## Poisson's ratio, Debye temperature, elastic constant C12 and volume per atom in crystals that contain scandium

The Poisson's ratio, Debye temperature, elastic constant C12 and volume per atom shown here were calculated for 17 crystals that contain scandium with SevenNet at the SevenNet-0 level.

<table>
<tr><th>crystal</th><th>structure</th><th>Poisson's ratio</th><th>elastic Debye temperature (K)</th><th>C12 (GPa)</th><th>volume per atom (Å³)</th></tr>
<tr><td>ScGa3O6</td><td>R3</td><td>0.3309</td><td>552.19</td><td>162.86</td><td>10.5</td></tr>
<tr><td>Sc3AlN4</td><td>Pm-3m</td><td>0.2614</td><td>807.64</td><td>132.31</td><td>10.8</td></tr>
<tr><td>Li2ScInO4</td><td>I-4m2</td><td>0.2664</td><td>511.40</td><td>115.64</td><td>10.9</td></tr>
<tr><td>MgScGaO4</td><td>R3m</td><td>0.3211</td><td>562.43</td><td>118.48</td><td>11.6</td></tr>
<tr><td>Sc3InN4</td><td>R-3m</td><td>0.2858</td><td>590.48</td><td>122.99</td><td>11.8</td></tr>
<tr><td>Sc3In2N5</td><td>R-3m</td><td>0.2982</td><td>531.03</td><td>121.10</td><td>12.0</td></tr>
<tr><td>YSc2AlO6</td><td>R-3</td><td>0.2760</td><td>618.15</td><td>126.27</td><td>12.1</td></tr>
<tr><td>ScIn3O6</td><td>R3</td><td>0.3382</td><td>428.66</td><td>139.45</td><td>13.0</td></tr>
<tr><td>ScZrC2</td><td>R-3m</td><td>0.2569</td><td>680.48</td><td>125.78</td><td>13.2</td></tr>
<tr><td>Sr2ScTaO6</td><td>P4/mmm</td><td>0.2672</td><td>511.51</td><td>78.14</td><td>13.7</td></tr>
<tr><td>ScN</td><td>zinc blende</td><td>0.3501</td><td>528.74</td><td>130.70</td><td>14.7</td></tr>
<tr><td>Y2ScBiO6</td><td>R3</td><td>0.3417</td><td>386.07</td><td>130.62</td><td>14.7</td></tr>
<tr><td>ScCu</td><td>CsCl type</td><td>0.3994</td><td>259.91</td><td>84.36</td><td>17.2</td></tr>
<tr><td>ScGa2InS6</td><td>R3</td><td>0.3709</td><td>281.62</td><td>69.69</td><td>20.3</td></tr>
<tr><td>ScCd</td><td>CsCl type</td><td>0.4057</td><td>177.15</td><td>59.99</td><td>22.3</td></tr>
<tr><td>LuScTe2</td><td>R-3m</td><td>0.3487</td><td>179.95</td><td>32.66</td><td>26.6</td></tr>
<tr><td>ScBi</td><td>rock salt</td><td>0.3611</td><td>161.46</td><td>20.45</td><td>27.6</td></tr>
</table>

Poisson's ratio and Debye temperature mostly change in opposite directions, with higher Poisson's ratios going along with lower Debye temperatures. MgScGaO4 and Li2ScInO4 go against this. MgScGaO4 has the higher Poisson's ratio (0.3211 against 0.2664), yet its Debye temperature, 562.43 K, is higher than that of Li2ScInO4, 511.40 K. No crystal in the table exceeds the Debye temperature of Sc3AlN4, 807.64 K, and none falls below that of ScBi, 161.46 K.